### Reading a table of films that contain cobalt: net spin moment per atom and surface energy

Here 14 films that contain cobalt are set out with their net spin moment per atom and surface energy. None of these figures is measured: each was computed with PBEsol in GPAW.

```
crystal        crystal structure    film  net moment per atom (μB)  surface energy (J/m²)
Co6Ir(10-11)                 R-3   4.2 Å                       1.6                    3.0
Co4Ni(100)                  C2/m  10.6 Å                       1.5                    2.9
Co2PtIr(100)               I-4m2   7.3 Å                       1.0                    2.8
CoRh(010)                   Amm2   5.5 Å                       1.2                    2.7
Co3Pd(100)                  Imm2   3.9 Å                       1.5                    2.5
Co2Pd(100)                  Immm   3.9 Å                       1.4                    2.4
CoNiPt(11-20)               P3m1   6.5 Å                       1.0                    2.4
AlCoRh(11-20)               P3m1   6.7 Å                       0.5                    2.2
AlCo(11-20)                 R-3m   6.7 Å                       0.4                    2.1
CoNiPt2(110)                Pmmm   8.6 Å                       0.8                    2.0
CoCu3Ag(010)                Imm2   7.2 Å                       0.3                    1.8
AlCoCu(110)         half-Heusler   3.9 Å                       0.2                    1.4
CoSi(110)              CsCl type   5.8 Å                       0.0                    1.2
CoCu2(311)              fluorite   6.6 Å                       0.6                   -0.4
```

At one end of the range of surface energies stands Co6Ir(10-11), with 3.0 J/m². At the other end is CoCu2(311), with -0.4 J/m². Crystals with a higher surface energy tend, on the whole, to have a larger net spin moment per atom as well. This does not hold for every pair. Although the surface energy of CoCu3Ag(010) (1.8 J/m²) is higher than that of CoCu2(311) (-0.4 J/m²), the net spin moment per atom of CoCu3Ag(010) is smaller: 0.3 μB against 0.6 μB. Taking the 3 crystals that contain copper on their own, we find a mean surface energy of 0.9 J/m². For the remainder the mean is 2.4 J/m².